# The maximum atomic spin moment and formation energy of crystals that contain oxygen

Calculations with HSE06 in VASP provide the maximum atomic spin moment and formation energy of the 6 crystals that contain oxygen gathered in the table below. Unlike the other columns, the mean atomic mass requires no calculation of this kind, since it is fixed by the formula alone.

```
crystal    structure  mean atomic mass (u)  max. spin moment of an atom (μB)  formation energy (eV/atom)
NaFeAs2O6         R3                    32                              4.18                      −1.424
NaFeSb2O6         R3                    42                              4.17                      −1.508
Mg4VO5          I4/m                    23                              2.63                      −2.777
Sr2RuBiO6      Fm-3m                    58                              2.23                      −1.808
Ba2AlRuO6      Fm-3m                    50                              2.02                      −2.377
La2NiO4       I4/mmm                    57                              1.61                      −2.975
```

- The maximum atomic spin moment and the formation energy tend to go together: where the maximum atomic spin moment is larger, the formation energy is mostly higher as well.
- A departure from this tendency is seen for Mg4VO5 and Sr2RuBiO6. Of the two, Mg4VO5 has the larger maximum atomic spin moment, 2.63 μB compared with 2.23 μB, whereas its formation energy, −2.777 eV/atom, is lower than the −1.808 eV/atom of Sr2RuBiO6.
- Of the crystals listed, NaFeAs2O6 has the highest formation energy, −1.424 eV/atom, and La2NiO4 the lowest, at −2.975 eV/atom.

Calculations of this kind do not show whether all of these crystals can actually be made, and some of them exist only on paper.